### Table of formation energy, longitudinal speed of sound and elastic constant C44 for crystals of space group P4/mmm that contain oxygen

The table lists formation energy, longitudinal speed of sound and elastic constant C44 for 10 crystals of space group P4/mmm that contain oxygen. All values were calculated with SevenNet-0 in SevenNet.

```
crystal,formation energy (eV/atom),longitudinal speed of sound (km/s),C44 (GPa)
NaPbO2,-1.180,4.309,47.1
MgZnCd2O4,-1.433,5.784,57.5
BaSrRu2O6,-1.763,5.621,61.7
Ba2Sn3PbO9,-1.950,5.713,74.9
CsLaSn2O6,-2.048,5.862,75.0
BaCaSn2O6,-2.169,6.234,59.4
BaSrTiRuO6,-2.470,6.384,76.7
BaNaTa2O6,-2.801,6.209,68.8
SrHf2SnO6,-2.934,6.050,65.7
NaLaTi2O6,-3.078,7.614,72.6
```

The highest formation energy is that of NaPbO2, at -1.180 eV/atom. The lowest formation energy is that of NaLaTi2O6, at -3.078 eV/atom. There is a tendency here. Crystals with a higher formation energy usually have a lower longitudinal speed of sound. BaCaSn2O6 goes against this: its formation energy is higher than that of SrHf2SnO6 (-2.169 eV/atom against -2.934 eV/atom), yet its longitudinal speed of sound is higher (6.234 km/s against 6.050 km/s). The calculations say nothing about whether all these crystals can be made. Several are hypothetical.